PBEsol calculations in VASP 6.6.1 give the defect formation energy and maximum shift of a host atom of the 10 point defects in crystals that contain nickel listed here.

```
crystal     crystal structure                                                             defect  defect formation energy (eV)  max. shift of a host atom (Å)
ZnNi2Cu               Heusler                                Ni-on-Cu antisite, cell of 32 atoms                         0.174                            0.0
BaAl9FeNi               P-6m2                                  Ni interstitial, cell of 25 atoms                         0.349                            0.6
Be3Ni                  I4/mmm                                   H interstitial, cell of 37 atoms                         0.457                            0.1
NiSbSe4                  P2/m                                  Sb interstitial, cell of 25 atoms                         1.127                            2.6
NiCu7                   Fm-3m                                       Ni vacancy, cell of 31 atoms                         1.439                            0.0
Al2CoNi                  Pmma                                Al-on-Ni antisite, cell of 32 atoms                         1.588                            0.1
Ti2NiPtSi2             Pmn2_1  Ni-on-Si antisite (next to 1 Ni, 3 Pt and 5 Ti), cell of 24 atoms                         2.221                            0.1
CoNi3Si8                Pm-3m                                       Ni vacancy, cell of 23 atoms                         2.647                            0.2
YNiBi            half-Heusler                                   Y interstitial, cell of 25 atoms                         2.927                            0.2
YNi2Si2                I4/mmm                                       Si vacancy, cell of 24 atoms                         3.306                            0.1
```

In this table, defect formation energy and maximum shift of a host atom show no clear relation. The highest defect formation energy in the table belongs to the Si vacancy in YNi2Si2, 3.306 eV, the lowest to the Ni-on-Cu antisite in ZnNi2Cu, 0.174 eV.

The defects are neutral, and their energies refer to atoms exchanged with the pure elements.